Each of the 9 point defects in crystals that contain gallium in the table has its change in volume per atom, maximum gap near the Fermi level and distance to the site's neighbours listed, as calculated with PBEsol in VASP.

| crystal | crystal structure | defect | change in volume (%) | max. gap near the Fermi level (eV) | mean distance to neighbours (Å) |
|---|---|---|---|---|---|
| AlGaO3 | R3c | 12.5% Ge | 2.2 | 3.234 | 2.023 |
| Al4GaN5 | R3m | In-doped, cell of 40 atoms | 1.7 | 2.565 | 2.081 |
| ScZnGaO4 | R3m | F-doped, cell of 28 atoms | 2.3 | 2.077 | 2.271 |
| Al3Ga3P2N4 | Cm | Sb-doped, cell of 36 atoms | 2.1 | 1.654 | 2.533 |
| Al2GaP3 | Imm2 | Sn-doped, −2% biaxial strain in the (100) plane, cell of 30 atoms | 1.8 | 0.886 | 2.520 |
| Y2ScGaN4 | R-3m | Ca-doped, cell of 32 atoms | −0.1 | 0.621 | 2.411 |
| Ga2InN3 | P6_3mc | 5.56% C | 0.5 | 0.504 | 1.983 |
| Ga5As3P2 | R3m | Si-doped, cell of 30 atoms | 0.2 | 0.399 | 2.337 |
| AlGa5Sb6 | P3m1 | Si-doped, cell of 36 atoms | −1.6 | 0.202 | 2.419 |

- Of all entries, AlGaO3 with 12.5% Ge has the largest maximum gap near the Fermi level (3.234 eV) and Si-doped AlGa5Sb6 the smallest maximum gap near the Fermi level (0.202 eV).
- In most pairs, the crystal with the larger change in volume per atom also has the larger maximum gap near the Fermi level.
- Compare Sb-doped Al3Ga3P2N4 with In-doped Al4GaN5. With 2.1 %, Sb-doped Al3Ga3P2N4 has a larger change in volume per atom than In-doped Al4GaN5 (1.7 %), and still its maximum gap near the Fermi level of 1.654 eV is smaller than that of In-doped Al4GaN5, which is 2.565 eV.